Volume per atom and density for a set of crystals of space group Pm-3m

This file holds volume per atom and density for 8 crystals of space group Pm-3m. The values come from BLYP calculations run in VASP. The column for mean atomic mass is taken from the formula. No calculation was needed for it.

```
crystal  volume per atom (Å³)  mean atomic mass (u)  density (g/cm³)
Mn                       12.4                 54.94             7.36
Cr                       13.3                 52.00             6.51
Ru                       16.7                101.07            10.05
Rh                       17.3                102.91             9.88
Sr3SnO                   28.8                 79.51             4.58
Bi                       37.9                208.98             9.15
Tl                       38.7                204.38             8.78
Ba                       67.5                137.33             3.38
```

As a rule of thumb, a larger volume per atom comes with a higher mean atomic mass in this table. Some crystals do not follow it. The trend does not hold for Ba and Bi. Volume per atom: 67.5 Å³ for Ba, 37.9 Å³ for Bi. Mean atomic mass: 137.33 u for Ba, 208.98 u for Bi. So Ba has the larger volume per atom, but its mean atomic mass is lower.